For 13 crystals that contain indium I calculated the Fermi velocity and density of states near the Fermi level with LDA, using Elk 10.4.9. The results are in the table. The geometries come from an earlier relaxation with PBE.

\begin{tabular}{lrr}
\hline
crystal & mean Fermi velocity (×10⁵ m/s) & DOS within 0.2 eV of the Fermi level (states/eV per atom) \\
\hline
InSe (rock salt) & 8.2 & 0.516 \\
InAgO (P4/mmm) & 6.6 & 0.170 \\
InSi (zinc blende) & 6.7 & 0.704 \\
GaInSbP (R3m) & 3.7 & 0.165 \\
In2Pt (antifluorite) & 10.7 & 0.403 \\
InSi (rock salt) & 12.0 & 0.511 \\
InPt3 (Cu3Au type) & 3.8 & 0.785 \\
InCu (R-3m) & 11.8 & 0.376 \\
InSb (Pmmn) & 8.1 & 0.615 \\
InTe (rock salt) & 9.4 & 0.496 \\
InAuSb2 (P3m1) & 6.0 & 0.582 \\
InS (rock salt) & 7.6 & 0.512 \\
InSi (I-4m2) & 10.0 & 0.514 \\
\hline
\end{tabular}

Set side by side, the densities of states near the Fermi level and Fermi velocities of these crystals show no clear pattern.